Computed minimum direct gaps of crystals of space group P3m1

Below are LDA values of minimum direct gaps for 12 crystals of space group P3m1, obtained with GPAW. Structures were relaxed beforehand with r2SCAN+D3(BJ). The mean atomic mass requires no calculation beyond the formula.

```
crystal   minimum direct gap (eV)  mean atomic mass (u)
BiSbTe3                      0.18                142.71
W2Se3S                       1.23                106.11
ZrSnSeS3                     1.15                 64.18
GaInSe2                      0.26                 85.62
Sn5Se7S3                     0.85                 82.84
PbI2                         2.06                153.67
GaTlS2                       0.22                 84.56
Mo2SeS3                      1.24                 61.18
W4Se5S3                      0.97                102.20
ZrSeS                        1.16                 67.42
Mo4Se7S                      0.92                 80.72
Mo2Se3S                      1.11                 76.81
```

Here the minimum direct gap does not follow the mean atomic mass in any evident way. PbI2 has the largest minimum direct gap (2.06 eV), BiSbTe3 the smallest (0.18 eV).